**Table of volume per atom and formation energy for crystals that contain tungsten**

The following volume per atom and formation energy of 11 crystals that contain tungsten were calculated with SIESTA 5.4.2 at the optB88-vdW level. The mean atomic mass needs no calculation of the crystal and is derived from the formula alone. These results do not tell whether each crystal can be prepared, and some of the structures exist only on paper.

```
crystal,structure,mean atomic mass (u),volume per atom (Å³),formation energy (eV/atom)
WMoSe4,Cc,99,21.39,-0.589
Na2WO4,spinel,42,13.73,-2.470
V2W2Te7Se,Pm,120,25.47,-0.182
TaAl2W3Mo2,C2,122,15.92,-0.136
W3Se4O5,Amm2,79,22.63,-1.191
WMoSi2Ge2,P4/mmm,80,14.85,-0.058
TiWO5,I4mm,45,17.63,-2.632
NbAlW2,Heusler,122,16.38,0.138
WTeSe,P-6m2,130,23.79,-0.243
ReWTe2S2,P3m1,115,21.99,-0.301
Ta3Nb3W2,Pmmm,149,17.55,-0.027
```

- The mean atomic mass tends to follow the formation energy: a higher formation energy usually comes with a higher mean atomic mass.
- The tendency does not hold for WMoSi2Ge2 and WTeSe. With a higher formation energy (-0.058 eV/atom against -0.243 eV/atom), WMoSi2Ge2 still has a lower mean atomic mass (80 u against 130 u).
- The 3 crystals that contain oxygen have a mean formation energy of -2.098 eV/atom, the others one of -0.175 eV/atom.